For 13 crystals of space group Amm2 that contain oxygen, the table gives volume per atom and band gap as calculated with WC in SIESTA. Mean atomic masses are taken from the formula and are not results of the calculations.

```
crystal      volume per atom (Å³)  band gap (eV)  mean atomic mass (u)
KMg2Zn2AsO3                 16.87           0.65                    38
BaTiO3                      12.77           2.02                    47
KLaTi2O6                    11.84           1.81                    37
Zn3CdO4                     13.23           0.40                    47
BaCaCu2O4                   14.45           0.00                    46
BaTi2PbO6                   12.62           1.72                    54
KLaHf2O6                    13.68           3.39                    63
K2CuAuO4                    18.66           0.43                    50
Hf3NbO8                     10.80           0.00                    63
KLaZr2O6                    14.04           3.01                    46
BaCaZr2O6                   14.36           3.24                    46
NbV3O10                     14.64           1.43                    29
HfTi3S7O                    18.76           0.00                    47
```

Replacing one element by the next heavier member of its group, as in KLaTi2O6 1.81 eV, KLaZr2O6 3.01 eV, KLaHf2O6 3.39 eV, raises the band gap at every step. Here, knowing the band gap of a crystal says little about its volume per atom.